## Table of density and Debye temperature for crystals of three elements

Below, 8 crystals of three elements are listed together with their density and Debye temperature. All values were obtained from calculations with r2SCAN in the unnamed plane-wave code.

```
crystal           structure  density (g/cm³)  elastic Debye temperature (K)
Hf2SiC               P4/mmm           10.457                          418.0
Y2AlIn5              I4/mmm            6.821                          244.3
KMnF3      cubic perovskite            3.443                          412.0
Cs2WCl6               Fm-3m            4.011                          132.7
Sc3CoCu2              P-3m1            5.473                          374.7
Rb3Mo2Cl9          P6_3/mmc            3.278                          167.1
Zr4CN3                Pm-3m            7.069                          695.6
AlGa3Co4              Im-3m            8.566                          497.9
```

Values of Debye temperature extend from 132.7 K, calculated for Cs2WCl6, up to 695.6 K, calculated for Zr4CN3. As a rule, crystals whose Debye temperature is higher also have a higher density. The tendency is not followed by KMnF3 and Y2AlIn5. Although the Debye temperature of KMnF3 is higher (412.0 K against 244.3 K), its density is lower than that of Y2AlIn5 (3.443 g/cm³ against 6.821 g/cm³). Nearly equal Debye temperature (418.0 K for Hf2SiC, 412.0 K for KMnF3) does not imply similar density here, as the values of 10.457 g/cm³ and 3.443 g/cm³ show.